**Calculated formation energy and lattice parameter a for crystals with the zinc-blende structure**

We look at 10 crystals with the zinc-blende structure. Their formation energy and lattice parameter a were calculated with PET-OMAD-S. The code was UPET. The mean atomic mass does not depend on the method. It follows from the formula.

```
crystal  mean atomic mass (u)  formation energy (eV/atom)  a (Å)
TiSb                     84.8                       0.319  6.170
NbN                      53.5                      -0.864  4.719
TiC                      29.9                      -0.117  4.685
AlN                      20.5                      -1.472  4.379
AsTe                    101.3                       0.554  6.546
RuSi                     64.6                       0.368  5.254
TiGe                     60.2                       0.474  5.768
GePb                    139.9                       0.269  6.323
HfN                      96.2                      -1.602  4.863
AlSb                     74.4                      -0.118  6.155
```

Compare formation energy and lattice parameter a. In most cases, the crystal with the higher formation energy also has the larger lattice parameter a. TiGe and GePb are one exception. The formation energy of TiGe is higher (0.474 eV/atom against 0.269 eV/atom). But its lattice parameter a is smaller (5.768 Å against 6.323 Å). 3 crystals here contain nitrogen. Their mean formation energy is -1.313 eV/atom. For the others, it is 0.250 eV/atom.